Listed below are 11 films with (010) faces together with their density of states near the Fermi level and work function. These values were obtained from calculations with PBE performed in SIESTA 5.4.2.

```
crystal        crystal structure                     film  DOS within 0.2 eV of the Fermi level (states/eV per atom)  work function (eV)
PtIrGe2(010)              Pmc2_1                   18.8 Å                                                        0.2                 4.6
BeAl2Ni3(010)                  –  12 Å, Al at the surface                                                        0.5                 4.5
TaW2(010)                   Fmmm                   11.5 Å                                                        0.7                 4.4
NiPdGe2(010)              P2_1/m                    5.3 Å                                                        0.4                 4.3
Ta2WCN2(010)                Amm2                   13.8 Å                                                        0.4                 4.1
VNiPt(010)                  Imm2                    7.3 Å                                                        1.3                 4.1
CoAuSi2(010)              Pmc2_1                   18.1 Å                                                        0.5                 4.1
TiMo(010)                   Cmmm                   11.7 Å                                                        1.2                 4.0
Li2Au3Sn(010)               C2/m                    8.4 Å                                                        0.3                 3.9
TiTaNbC3(010)               Imm2                    4.4 Å                                                        0.4                 3.3
HfTi3N4(010)                C2/m                    7.7 Å                                                        0.5                 2.8
```

The density of states near the Fermi level was highest for VNiPt(010), at 1.3 states/eV per atom, and lowest for PtIrGe2(010), at 0.2 states/eV per atom. For these crystals, the work function was not a useful guide to the density of states near the Fermi level, as the two showed no clear relation.